For 15 crystals of two elements, the maximum zone-centre phonon frequency without LO shift and volume per atom were calculated with r2SCAN using VASP, and the results are collected in the following table.

```json
[
  {"crystal": "TlBr", "structure": "rock salt", "max. phonon at Γ, no LO shift (cm⁻¹)": 56.66, "volume per atom (Å³)": 37.3},
  {"crystal": "TiPt", "structure": "CsCl type", "max. phonon at Γ, no LO shift (cm⁻¹)": 142.85, "volume per atom (Å³)": 15.8},
  {"crystal": "FePd", "structure": "CsCl type", "max. phonon at Γ, no LO shift (cm⁻¹)": 182.27, "volume per atom (Å³)": 14.0},
  {"crystal": "IrSb3", "structure": "Im-3", "max. phonon at Γ, no LO shift (cm⁻¹)": 211.32, "volume per atom (Å³)": 25.4},
  {"crystal": "VPd", "structure": "P4/mmm", "max. phonon at Γ, no LO shift (cm⁻¹)": 238.66, "volume per atom (Å³)": 13.9},
  {"crystal": "CaPd2", "structure": "cubic Laves", "max. phonon at Γ, no LO shift (cm⁻¹)": 250.00, "volume per atom (Å³)": 18.9},
  {"crystal": "LaBe", "structure": "CsCl type", "max. phonon at Γ, no LO shift (cm⁻¹)": 298.03, "volume per atom (Å³)": 23.6},
  {"crystal": "ZrS2", "structure": "Fd-3m", "max. phonon at Γ, no LO shift (cm⁻¹)": 330.76, "volume per atom (Å³)": 23.8},
  {"crystal": "TaSi2", "structure": "I4/mmm", "max. phonon at Γ, no LO shift (cm⁻¹)": 349.03, "volume per atom (Å³)": 14.5},
  {"crystal": "MoSi2", "structure": "I4/mmm", "max. phonon at Γ, no LO shift (cm⁻¹)": 439.69, "volume per atom (Å³)": 13.4},
  {"crystal": "VSi2", "structure": "Fddd", "max. phonon at Γ, no LO shift (cm⁻¹)": 481.08, "volume per atom (Å³)": 12.5},
  {"crystal": "Ni4N", "structure": "Pm-3m", "max. phonon at Γ, no LO shift (cm⁻¹)": 576.81, "volume per atom (Å³)": 10.1},
  {"crystal": "GaN", "structure": "R-3m", "max. phonon at Γ, no LO shift (cm⁻¹)": 842.81, "volume per atom (Å³)": 12.0},
  {"crystal": "MgO2", "structure": "Pa-3", "max. phonon at Γ, no LO shift (cm⁻¹)": 909.92, "volume per atom (Å³)": 9.4},
  {"crystal": "Al2O3", "structure": "Cmc2_1", "max. phonon at Γ, no LO shift (cm⁻¹)": 1063.68, "volume per atom (Å³)": 13.1}
]
```

In general, the maximum zone-centre phonon frequency without LO shift is lower where the volume per atom is larger, with some exceptions. Not every pair follows this rule. With 23.8 Å³ against 14.0 Å³, ZrS2 has a larger volume per atom than FePd, but its maximum zone-centre phonon frequency without LO shift is higher: 330.76 cm⁻¹ compared with 182.27 cm⁻¹. Al2O3 also departs from the tendency. Its volume per atom of 13.1 Å³ is larger than the 10.1 Å³ of Ni4N, yet its maximum zone-centre phonon frequency without LO shift, 1063.68 cm⁻¹, is higher than that of Ni4N, which is 576.81 cm⁻¹. The values of maximum zone-centre phonon frequency without LO shift span the interval between TlBr, at 56.66 cm⁻¹, and Al2O3, at 1063.68 cm⁻¹.